Computed values for crystals of space group Fm-3m: maximum zone-centre phonon frequency without LO shift and density

We look at 6 crystals of space group Fm-3m in this table. The columns hold the maximum zone-centre phonon frequency without LO shift and density. Every value was calculated with CP2K 2026.2 using optB88-vdW.

```
crystal	max. phonon at Γ, no LO shift (cm⁻¹)	density (g/cm³)
Cs2AlAgCl6	303.1	3.780
Cs2ScAgCl6	299.9	3.660
Cs2InAgCl6	273.4	3.961
Cs2AgBiCl6	269.5	4.121
Cs2InAgBr6	166.0	4.665
YCd3	145.9	7.546
```

Now compare density and maximum zone-centre phonon frequency without LO shift. Crystals with a higher density mostly have a lower maximum zone-centre phonon frequency without LO shift. This is a tendency, not a strict rule. The trend does not hold for every pair. Compare Cs2AlAgCl6 with Cs2ScAgCl6. The density of Cs2AlAgCl6 is 3.780 g/cm³, that of Cs2ScAgCl6 is 3.660 g/cm³. But the maximum zone-centre phonon frequency without LO shift of Cs2AlAgCl6 is higher, at 303.1 cm⁻¹ against 299.9 cm⁻¹. For Cs2AlAgCl6 the maximum zone-centre phonon frequency without LO shift is 303.1 cm⁻¹. No crystal in the table goes above that. For YCd3 it is 145.9 cm⁻¹, and none goes below. These results say nothing about whether each crystal can be made. A few of them are known only on paper.